Calculations with r2SCAN+rVV10 in the unnamed code give the density and density of states near the Fermi level of the 15 crystals that contain silicon shown in the table. The mean atomic mass follows from the formula alone and is not computed.

```
crystal    structure  density (g/cm³)  mean atomic mass (u)  DOS within 0.2 eV of the Fermi level (states/eV per atom)
Si4GeC3          R3m             3.44                    28                                                      0.200
Si2GeC          Pmm2             3.79                    35                                                      0.068
CdSiP2          P3m1             3.91                    51                                                      0.294
ZrSi2C3         P3m1             4.45                    31                                                      0.292
NiPdSi4         R-3m             5.32                    46                                                      0.314
BaZn4Si3      P4/mmm             5.36                    60                                                      0.203
VSiGe           F222             6.27                    51                                                      0.516
SiGePb          C2/m             6.38                   103                                                      0.091
TaSi2C3         P3m1             6.91                    46                                                      0.317
Co3PdSi4          R3             7.26                    49                                                      0.406
Co4SiGe3          Cm             7.96                    60                                                      0.463
CoNiPtSi3        R3m             8.21                    66                                                      0.477
Ni2Pd4Si3       Amm2             8.97                    70                                                      0.219
NiIrSi2       Pmn2_1             9.69                    77                                                      0.151
PdPtSi2       Pmc2_1            10.03                    89                                                      0.253
```

Knowing the density of a crystal in this table says little about its density of states near the Fermi level.